Calculated longitudinal speed of sound, mean nearest-neighbour distance and Debye temperature of crystals that contain gallium

For 14 crystals that contain gallium, the longitudinal speed of sound, mean nearest-neighbour distance and Debye temperature were determined by calculation. The method was SevenNet-0 and the code was SevenNet 0.13.0.

\begin{tabular}{lrrr}
\hline
crystal & longitudinal speed of sound (km/s) & mean nearest-neighbour distance (Å) & elastic Debye temperature (K) \\
\hline
Al2GaF9 (P-3m1) & 7.85 & 1.830 & 628.2 \\
Sc2GaInO6 (R32) & 6.98 & 2.060 & 503.3 \\
Y3GaO6 (R3) & 6.40 & 2.119 & 459.6 \\
ScGaCu2O4 (Imm2) & 6.11 & 1.904 & 413.7 \\
Lu2AlGaO6 (C2/m) & 5.85 & 1.989 & 476.0 \\
GdGa3O6 (C2/m) & 5.67 & 1.921 & 423.2 \\
YGaN2 (P-4m2) & 5.56 & 2.101 & 352.8 \\
AlGaIn3P5 (C222\_1) & 4.97 & 2.481 & 304.4 \\
V2MnGa2Ni3 (Pn-3m) & 4.65 & 2.503 & 150.8 \\
AlGaIn2S6 (Cm) & 4.53 & 2.406 & 272.8 \\
Zr6Ga2Pt (P-62m) & 3.80 & 2.833 & 124.8 \\
GaIn4Sb2As3 (Cm) & 3.41 & 2.658 & 180.0 \\
AlGaTeSeS (Cc) & 3.07 & 2.392 & 196.8 \\
V4GaTe8 (F-43m) & 2.18 & 2.682 & 147.6 \\
\hline
\end{tabular}

Values of the longitudinal speed of sound range from 2.18 km/s for V4GaTe8 to 7.85 km/s for Al2GaF9. In broad terms, the longitudinal speed of sound tends to be higher where the Debye temperature is higher.

AlGaTeSeS and V2MnGa2Ni3 run counter to this tendency. The Debye temperature of AlGaTeSeS (196.8 K) exceeds that of V2MnGa2Ni3 (150.8 K), whereas the longitudinal speed of sound of AlGaTeSeS (3.07 km/s) is lower than that of V2MnGa2Ni3 (4.65 km/s). The mean longitudinal speed of sound is 6.20 km/s for the 5 crystals that contain oxygen and 4.45 km/s for all others.